The table below gives the Poisson's ratio, longitudinal speed of sound and Debye temperature of 15 crystals of three elements, calculated with PBE in the unnamed code.

| crystal | structure | Poisson's ratio | longitudinal speed of sound (km/s) | elastic Debye temperature (K) |
|---|---|---|---|---|
| PtRhPb4 | I422 | 0.3594 | 2.9 | 156.8 |
| LiAuO | I4/mmm | 0.3458 | 3.4 | 227.0 |
| ZnHg2S3 | Imm2 | 0.3389 | 3.6 | 204.7 |
| La3ScGe3 | P-6m2 | 0.2938 | 4.0 | 236.4 |
| ZnNiSe2 | R-3m | 0.3362 | 4.3 | 274.5 |
| BaAl4Si3 | P4/mmm | 0.3483 | 4.6 | 264.4 |
| Na3LiO2 | Ibam | 0.3652 | 5.0 | 310.4 |
| AlCo2W | P4/mmm | 0.2475 | 6.1 | 506.1 |
| BaTiO3 | cubic perovskite | 0.2321 | 7.2 | 592.8 |
| HfTi2N3 | P2_1/m | 0.2352 | 7.6 | 672.5 |
| CaBe3O4 | I-42m | 0.3280 | 8.5 | 693.3 |
| YSc4N5 | I4/mmm | 0.1934 | 9.0 | 792.6 |
| MgSiN2 | P3m1 | 0.2680 | 9.2 | 772.8 |
| Ti2MnB6 | R-3m | 0.1572 | 10.3 | 1057.0 |
| AlBO3 | R-3c | 0.2284 | 10.5 | 1016.4 |

Crystals with a higher Debye temperature tend to have a lower Poisson's ratio. For Na3LiO2 and ZnHg2S3, the relation is reversed. The Debye temperature of Na3LiO2 is higher (310.4 K against 204.7 K), but its Poisson's ratio is higher (0.3652 against 0.3389). The Poisson's ratio ranges from 0.1572 for Ti2MnB6 to 0.3652 for Na3LiO2.